The table below collects the distance to the site's neighbours and change in volume per atom of 7 point defects in crystals that contain tantalum, all of them calculated with PET-OMAD-S+D3(BJ) in UPET 0.3.1.

```
crystal   crystal structure                      defect  mean distance to neighbours (Å)  change in volume (%)
K3TaO8                I-42m  Rb-doped, cell of 24 atoms                            2.746                   2.5
TaP                  I4_1md  As-doped, cell of 36 atoms                            2.543                   0.6
TaNb2P3                  C2                    8.33% Mo                            2.464                  -0.5
TaNbP2                   Cm                      25% Ti                            2.463                  -0.5
Ta2NbVC2               P3m1                      25% Ti                            2.100                   0.9
KNaTa2O6             P4/mmm   W-doped, cell of 30 atoms                            1.932                  -0.8
Ta2O5                  C2/c  Cu-doped, cell of 42 atoms                            1.919                  -1.5
```

Of the crystals listed, Rb-doped K3TaO8 has the largest distance to the site's neighbours, 2.746 Å, and Cu-doped Ta2O5 the smallest, at 1.919 Å. The distance to the site's neighbours and the change in volume per atom tend to go together: where the distance to the site's neighbours is larger, the change in volume per atom is mostly larger as well. Compare TaNb2P3 with 8.33% Mo and Ta2NbVC2 with 25% Ti. Although the distance to the site's neighbours of TaNb2P3 with 8.33% Mo is larger (2.464 Å against 2.100 Å), its change in volume per atom (-0.5 %) is smaller than the 0.9 % of Ta2NbVC2 with 25% Ti. Among the 3 crystals that contain phosphorus, the distance to the site's neighbours is 2.490 Å on average, while the remaining crystals give a mean of 2.174 Å.